**Results for crystals that contain arsenic: minimum direct gaps**

This table holds calculated values of minimum direct gaps for 16 crystals that contain arsenic. The calculations used HSE06@PBE and were run in GPAW. Before these calculations, all structures were relaxed with a different method, PBE. Unlike the other columns, the mean atomic mass comes from the formula and not from the calculations.

```
crystal	minimum direct gap (eV)	mean atomic mass (u)
GaAsO4 (P3_121)	4.989	34.8
TaNb2AsO10 (Pm)	3.827	43.0
BAs (wurtzite)	2.855	42.9
KAg2AsO4 (I-42m)	2.634	49.2
Ga2BAsN4 (Pm)	2.586	35.2
Al2Ga2AsP3 (Fmm2)	2.298	45.2
Al4AsP3 (P-4m2)	2.255	34.5
B4SbAs3 (P-43m)	1.777	48.7
Cd2As3I (C2/c)	1.640	96.1
Al3GaSbAs2P (Amm2)	1.356	56.7
K4ZnSbAs (R3m)	1.309	59.8
Ga4As3P (P3m1)	1.176	66.8
Ga3AlAs4 (P3m1)	1.113	67.0
Al3BAs4 (Cm)	0.941	48.9
Ba2ZnBiAs (Ima2)	0.883	124.8
K5Sr2As3 (I4/mmm)	0.753	59.5
```

The minimum direct gap and the mean atomic mass tend to move in opposite directions. Where the minimum direct gap is larger, the mean atomic mass is mostly lower. An exception appears between Cd2As3I (minimum direct gap 1.640 eV, mean atomic mass 96.1 u) and Al3BAs4 (minimum direct gap 0.941 eV, mean atomic mass 48.9 u). The minimum direct gap is larger for Cd2As3I, but its mean atomic mass is higher.

A further exception is TaNb2AsO10: its minimum direct gap of 3.827 eV is larger than the 2.255 eV of Al4AsP3, yet its mean atomic mass (43.0 u) is higher than that of Al4AsP3 (34.5 u). GaAsO4 reaches the largest minimum direct gap in the table (4.989 eV), while K5Sr2As3 has the smallest (0.753 eV). The 3 crystals that contain oxygen have a mean minimum direct gap of 3.817 eV, the others one of 1.611 eV.